**Reading a table of volume per atom, density and maximum zone-centre phonon frequency without LO shift for crystals that contain tantalum**

Each row of the table is one of 10 crystals that contain tantalum, and the columns give the volume per atom, density and maximum zone-centre phonon frequency without LO shift. These values were obtained by calculation with LDA in GPAW.

| crystal | volume per atom (Å³) | density (g/cm³) | max. phonon at Γ, no LO shift (cm⁻¹) |
|---|---|---|---|
| NaTaO3 (cubic perovskite) | 11.947 | 7.0 | 598.4 |
| ScTaPb2O6 (P4/mmm) | 12.875 | 9.5 | 780.1 |
| TaGe (P6_3/mmc) | 20.959 | 10.0 | 310.0 |
| TaVF (Cm) | 12.907 | 10.8 | 419.9 |
| TaMnAlCo (F-43m) | 12.386 | 10.8 | 342.2 |
| TaAs (I4_1md) | 16.715 | 12.7 | 263.3 |
| TaH2 (fluorite) | 7.421 | 13.6 | 1339.5 |
| TiTaRuW (F-43m) | 14.899 | 14.3 | 292.7 |
| TaN (rock salt) | 10.236 | 15.8 | 419.8 |
| Ta2HgMo (Heusler) | 17.071 | 16.0 | 187.6 |

Start by finding the ends of the range. TaH2 has the highest maximum zone-centre phonon frequency without LO shift in the table, 1339.5 cm⁻¹, and Ta2HgMo has the lowest maximum zone-centre phonon frequency without LO shift, 187.6 cm⁻¹. In this table, volume per atom and maximum zone-centre phonon frequency without LO shift tend to pull against each other, with a larger volume per atom in most cases pairing with a lower maximum zone-centre phonon frequency without LO shift.

The trend breaks for ScTaPb2O6 and TaN: ScTaPb2O6 has a larger volume per atom (12.875 Å³, against 10.236 Å³ for TaN), but the maximum zone-centre phonon frequency without LO shift of ScTaPb2O6 is higher, at 780.1 cm⁻¹ against 419.8 cm⁻¹. We can also point to TaGe and TaAs as an exception. The values of volume per atom are 20.959 Å³ and 16.715 Å³, so TaGe has the larger volume per atom. Its maximum zone-centre phonon frequency without LO shift, though, is higher than that of TaAs, with 310.0 cm⁻¹ against 263.3 cm⁻¹.